# Results for crystals with the half-Heusler structure, lattice parameter a and density of states near the Fermi level

This log entry collects the lattice parameter a and density of states near the Fermi level of 10 crystals with the half-Heusler structure, calculated at the SCAN level in VASP 6.6.1.

```
crystal  a (Å)  DOS within 0.2 eV of the Fermi level (states/eV per atom)
InAgSn   6.754                                                       0.28
YRuBi    6.602                                                       1.21
LiMgSn   6.380                                                       0.41
MgAuSn   6.372                                                       0.33
InNiBi   6.353                                                       0.38
InNiSb   6.185                                                       0.34
PtSiGe   5.824                                                       0.39
PdPtSi   5.639                                                       0.43
PtRhSi   5.573                                                       0.29
CoPtSi   5.418                                                       0.39
```

At the top of the range sits YRuBi, with a density of states near the Fermi level of 1.21 states/eV per atom. InAgSn is at the bottom with 0.28 states/eV per atom. Plotted against each other, lattice parameter a and density of states near the Fermi level scatter without a clear trend in this set.